This table contains calculated values of interlayer binding energy, layer spacing and mean nearest-neighbour distance for 7 sheets that contain gallium. The calculations used PET-OMat-S+D3(BJ) and were carried out in UPET 0.3.1.

| crystal | form | binding energy of the two layers (J/m²) | layer spacing (Å) | mean nearest-neighbour distance (Å) |
|---|---|---|---|---|
| GaTe | turned 180°, Te over Te | 0.172 | 9.0633 | 2.563 |
| GaInTeS | turned 180°, S over Te | 0.188 | 8.8682 | 2.603 |
| GaInS2 | turned 180°, S over a hollow | 0.281 | 7.8556 | 2.447 |
| GaSe | turned 180°, Se over Ga | 0.283 | 7.9714 | 2.464 |
| Ga2SeS | parallel, S over Ga | 0.288 | 7.7889 | 2.413 |
| GaInSeS | turned 180°, Se over In | 0.300 | 8.0480 | 2.511 |
| ScGaS3 | turned 180°, S over a deeper S | 0.453 | 8.9329 | 2.343 |

The largest value of interlayer binding energy is found for ScGaS3, the smallest for GaTe. The two values are 0.453 J/m² and 0.172 J/m². In general, where the interlayer binding energy is higher, the mean nearest-neighbour distance is smaller. Compare GaInSeS (interlayer binding energy 0.300 J/m², mean nearest-neighbour distance 2.511 Å) with GaInS2 (interlayer binding energy 0.281 J/m², mean nearest-neighbour distance 2.447 Å). Here the crystal with the higher interlayer binding energy has the larger mean nearest-neighbour distance.